# Computed elastic constant C13 and Poisson's ratio for a set of crystals of three elements

Using MACE at the MACE-MPA-0 level, we have calculated the elastic constant C13 and Poisson's ratio of 9 crystals of three elements. The results are collected in the table below.

| crystal | C13 (GPa) | Poisson's ratio |
|---|---|---|
| NbGe2Sn (P-4m2) | 54.8 | 0.4647 |
| Hf3Si3N8 (P-6) | 91.5 | 0.4365 |
| NiIrSi4 (P4/mmm) | 148.1 | 0.3905 |
| YAuO2 (R-3m) | 83.2 | 0.3686 |
| InPbSe2 (P4/mmm) | 25.4 | 0.3272 |
| In5P3N2 (R3m) | 50.5 | 0.3268 |
| NiPtRu6 (P-6m2) | 196.2 | 0.2876 |
| Hf4Al3C6 (P6_3/mmc) | 127.3 | 0.2340 |
| SrPBr (I4mm) | 0.4 | 0.2253 |

The highest Poisson's ratio in the table belongs to NbGe2Sn (0.4647), and the lowest to SrPBr (0.2253). The elastic constant C13 and the Poisson's ratio do not appear to be related in any systematic way here.